### Table of calculated minimum direct gaps: crystals of 5 elements

The values in this table come from HSE06@PBE calculations in GPAW 26.7.0 and cover the minimum direct gaps of 11 crystals of 5 elements. Before these calculations, we relax all crystal structures with PBEsol. The mean atomic mass in the table follows from the formula and is not a calculated result.

| crystal | structure | mean atomic mass (u) | minimum direct gap (eV) |
|---|---|---|---|
| SrLi2TaNbO7 | I4mm | 40.6 | 4.00 |
| BaGaBO3F2 | P6_3/m | 38.0 | 7.53 |
| CsRbLiInCl6 | F-43m | 55.3 | 4.35 |
| Hf4Si2GeSnO16 | P-4m2 | 50.7 | 5.61 |
| BaSrZrSnO6 | P4/mmm | 53.1 | 3.95 |
| BaCaMgTeO6 | F-43m | 42.5 | 4.16 |
| Li4H4SeSO10 | P1 | 15.1 | 6.41 |
| CsRbSnI3Br3 | C2 | 106.4 | 1.38 |
| AlGaIn4As5P | Cm | 80.1 | 0.82 |
| YAl2Ga2InP6 | Cm | 48.6 | 2.02 |
| CaLiNbPbO6 | F-43m | 44.3 | 3.87 |

Of all entries, BaGaBO3F2 reaches the largest minimum direct gap (7.53 eV), while AlGaIn4As5P shows the smallest (0.82 eV). Where the mean atomic mass is higher, the minimum direct gap is mostly smaller. The tendency does not hold between CsRbLiInCl6 and CaLiNbPbO6: the mean atomic mass is 55.3 u for CsRbLiInCl6 and 44.3 u for CaLiNbPbO6, but the minimum direct gap is 4.35 eV for CsRbLiInCl6 and 3.87 eV for CaLiNbPbO6, so CsRbLiInCl6 has the larger minimum direct gap. Another exception involves Hf4Si2GeSnO16 and SrLi2TaNbO7. The mean atomic mass of Hf4Si2GeSnO16 is higher than that of SrLi2TaNbO7, at 50.7 u versus 40.6 u, but its minimum direct gap of 5.61 eV is larger than the 4.00 eV of SrLi2TaNbO7. Averaged over the 7 crystals that contain oxygen, the minimum direct gap is 5.08 eV, compared with 2.14 eV for the rest.